Computed density of states near the Fermi level, band gap and mean nearest-neighbour distance for a set of films that contain tellurium

For each of 11 films that contain tellurium, the density of states near the Fermi level, band gap and mean nearest-neighbour distance were calculated using r2SCAN as implemented in the unnamed code, and the results are collected in the following table.

\begin{tabular}{lrrrrr}
\hline
crystal & crystal structure & film & DOS within 0.2 eV of the Fermi level (states/eV per atom) & band gap (eV) & mean nearest-neighbour distance (Å) \\
\hline
Ni3Te2(010) & P2\_1/m & 11.5 Å & 0.822 & 0.00 & 2.450 \\
Cu2SiTe3(100) & Imm2 & 6.3 Å & 0.826 & 0.00 & 2.496 \\
Cu2SnTe3(010) & Imm2 & 19.3 Å & 0.078 & 0.00 & 2.586 \\
Ta4InTe4Se4(001) & F-43m & 16.8 Å & 0.418 & 0.00 & 2.608 \\
GeSb2Te4(10-11) & R-3m & 7.6 Å & 0.502 & 0.00 & 2.808 \\
Sb3Te2(11-20) & R-3m & 10.5 Å & 0.382 & 0.00 & 2.884 \\
In3SbTe2(100) & Immm & 6.5 Å & 0.543 & 0.00 & 2.968 \\
InCd2Te3(001) & – & 9 Å, Cd at the surface & 0.366 & 0.00 & 3.011 \\
La2SbTe3(100) & P4/nmm & 11.1 Å & 0.456 & 0.00 & 3.180 \\
La4InTe3(100) & I4/mmm & 12.8 Å & 0.411 & 0.00 & 3.194 \\
La2BiTe(110) & I4\_1/amd & 9.2 Å & 0.596 & 0.00 & 3.211 \\
\hline
\end{tabular}

The values of mean nearest-neighbour distance span the interval between 2.450 Å, for Ni3Te2(010), and 3.211 Å, for La2BiTe(110). Within this set, the mean nearest-neighbour distance shows no systematic dependence on the density of states near the Fermi level. Ta4InTe4Se4(001) and La4InTe3(100) have almost the same density of states near the Fermi level (0.418 states/eV per atom and 0.411 states/eV per atom) but clearly different values of mean nearest-neighbour distance (2.608 Å and 3.194 Å).